We calculated the density of states near the Fermi level and mean nearest-neighbour distance of 10 films with (110) faces with LDA in Quantum ESPRESSO. The results are collected in the table below.

```json
[
  {"crystal": "Mo(110)", "crystal structure": "bcc", "film": "19.8 Å", "DOS within 0.2 eV of the Fermi level (states/eV per atom)": 0.76, "mean nearest-neighbour distance (Å)": 2.6586},
  {"crystal": "WAs(110)", "crystal structure": "I4_1md", "film": "4.7 Å", "DOS within 0.2 eV of the Fermi level (states/eV per atom)": 0.59, "mean nearest-neighbour distance (Å)": 2.5316},
  {"crystal": "MnCrGe2(110)", "crystal structure": "Heusler", "film": "4.1 Å", "DOS within 0.2 eV of the Fermi level (states/eV per atom)": 0.75, "mean nearest-neighbour distance (Å)": 2.5285},
  {"crystal": "CuPt(110)", "crystal structure": "P4mm", "film": "7.7 Å", "DOS within 0.2 eV of the Fermi level (states/eV per atom)": 0.77, "mean nearest-neighbour distance (Å)": 2.5109},
  {"crystal": "Al2Ru(110)", "crystal structure": "antifluorite", "film": "8.2 Å", "DOS within 0.2 eV of the Fermi level (states/eV per atom)": 0.58, "mean nearest-neighbour distance (Å)": 2.4569},
  {"crystal": "VAlFeCo(110)", "crystal structure": "F-43m", "film": "5.9 Å", "DOS within 0.2 eV of the Fermi level (states/eV per atom)": 0.83, "mean nearest-neighbour distance (Å)": 2.3541},
  {"crystal": "TiNiCu(110)", "crystal structure": "I4mm", "film": "4.3 Å", "DOS within 0.2 eV of the Fermi level (states/eV per atom)": 0.88, "mean nearest-neighbour distance (Å)": 2.3305},
  {"crystal": "HfC(110)", "crystal structure": "rock salt", "film": "8.1 Å", "DOS within 0.2 eV of the Fermi level (states/eV per atom)": 0.44, "mean nearest-neighbour distance (Å)": 2.2172},
  {"crystal": "NiO(110)", "crystal structure": "–", "film": "9 Å, Ni at the surface", "DOS within 0.2 eV of the Fermi level (states/eV per atom)": 0.78, "mean nearest-neighbour distance (Å)": 1.9513},
  {"crystal": "CdNi2O3(110)", "crystal structure": "–", "film": "9 Å, Cd at the surface", "DOS within 0.2 eV of the Fermi level (states/eV per atom)": 0.71, "mean nearest-neighbour distance (Å)": 1.9512}
]
```

Knowing the mean nearest-neighbour distance of a crystal in this table does not tell us much about its density of states near the Fermi level. The mean density of states near the Fermi level is 0.79 states/eV per atom for the 3 crystals that contain nickel and 0.67 states/eV per atom for the crystals that do not.